Calculated with PBEsol+D3(BJ) in the unnamed plane-wave code, the minimum optical phonon frequency, mean nearest-neighbour distance and static permittivity of 8 crystals that contain oxygen are collected in the table below.

```
crystal            min. optical phonon at Γ (cm⁻¹)  mean nearest-neighbour distance (Å)  static relative permittivity
AlAgO2 (P6_3/mmc)                             47.0                               1.9492                          10.8
AlCuO2 (P6_3/mmc)                             71.9                               1.8551                           9.6
TiO2 (I4_1/amd)                              142.2                               1.9206                          47.3
Mg2ZnO3 (P-3m1)                              147.4                               2.0894                          13.2
Mg2SnO4 (spinel)                             147.9                               1.9936                           9.6
Mg2TiO4 (spinel)                             198.1                               1.8962                           9.6
Mg2SiO4 (spinel)                             204.2                               1.7747                           7.7
MgO2 (Pa-3)                                  216.1                               1.6745                           6.4
```

The largest mean nearest-neighbour distance in the table belongs to Mg2ZnO3 (2.0894 Å), the smallest to MgO2 (1.6745 Å). As a general tendency, a higher static permittivity goes with a larger mean nearest-neighbour distance in this table. Compare TiO2 with Mg2SnO4. The static permittivity of TiO2 is higher (47.3 against 9.6), yet its mean nearest-neighbour distance (1.9206 Å) is smaller than that of Mg2SnO4 (1.9936 Å).